For 10 indium-doped crystals I calculated the substitution energy, change in volume per atom and distance to the site's neighbours with PBEsol, using GPAW, and collected the results in the table below.

```
crystal  crystal structure                                                                 defect  substitution energy (eV)  change in volume (%)  mean distance to neighbours (Å)
SiC                 P6_3mc     In-doped, +1% biaxial strain in the (0001) plane, cell of 32 atoms                     4.148                 1.566                           2.1180
TiSiC2              P6_3mc                                             In-doped, cell of 32 atoms                     3.223                 2.470                           2.1649
MoC              NiAs type                                             In-doped, cell of 36 atoms                     4.477                 1.559                           2.3126
Si3Ge                P-6m2                                             In-doped, cell of 32 atoms                     1.014                 1.609                           2.5305
Ge5C                 I-4m2                                             In-doped, cell of 30 atoms                    -2.888                 4.748                           2.6659
Al3Pt2               P-3m1                                             In-doped, cell of 45 atoms                     1.313                 1.078                           2.6760
RuGe                 P2_13                                             In-doped, cell of 32 atoms                     1.762                 1.805                           2.8375
Ge2TeS                  Cm                                             In-doped, cell of 32 atoms                    -0.067                 0.184                           2.9178
GeTe                    Cm  In-doped, −1.5% biaxial strain in the (11-20) plane, cell of 32 atoms                    -0.102                 0.367                           3.0095
SnPb                  R-3m                                             In-doped, cell of 32 atoms                    -0.132                -0.660                           3.3666
```

As a rough rule, crystals with a higher substitution energy here tend to have a smaller distance to the site's neighbours, though not in every case. Compare In-doped Ge2TeS with In-doped Ge5C. Although In-doped Ge2TeS has the higher substitution energy, -0.067 eV against -2.888 eV, its distance to the site's neighbours of 2.9178 Å is larger than that of In-doped Ge5C, 2.6659 Å. For clarity: the defects carry no charge, and the energies assume atoms are exchanged with the pure elements.